The table below lists the gap between filled and empty levels and maximum atomic spin moment of 12 point defects in crystals that contain selenium, all calculated with PBEsol in GPAW.

```
crystal     crystal structure                                                                       defect  gap between filled and empty levels (eV)  max. spin moment of an atom (μB)
GaSe                        –                                          Ga vacancy, sheet, cell of 35 atoms                                      0.00                              0.02
CdCu2GeSe4              I-42m                                                   Co-doped, cell of 32 atoms                                      0.00                              1.67
In4Se3S                     –                                                              6.25% Cd, sheet                                      0.13                              0.08
Na3CaYSe4               P-43m                                                   Pb-doped, cell of 36 atoms                                      0.17                              0.09
Zn2SeS                    R3m                                                   In-doped, cell of 28 atoms                                      0.00                              0.16
MnZnSe2                   R3m                                                 Zn vacancy, cell of 27 atoms                                      0.00                              4.09
BeCd2HgSe4               Pmm2                                                   Bi-doped, cell of 32 atoms                                      0.00                              0.19
Mg4Se3S                    Pm                                                   As-doped, cell of 32 atoms                                      0.44                              0.24
K2Se                   I4/mmm  Se-on-K antisite, +1.5% biaxial strain in the (001) plane, cell of 24 atoms                                      0.24                              0.19
CaCu2SnSe4                I-4                                                   Co-doped, cell of 32 atoms                                      0.00                              1.69
Bi2SeO2                I4/mmm                                                    N-doped, cell of 25 atoms                                      0.00                              0.09
Sn3Pb5Se8                P2/m                                   Se vacancy (site 3 of 5), cell of 31 atoms                                      0.00                              0.00
```

Neither a rising nor a falling tendency of the gap between filled and empty levels with the maximum atomic spin moment can be made out in these data.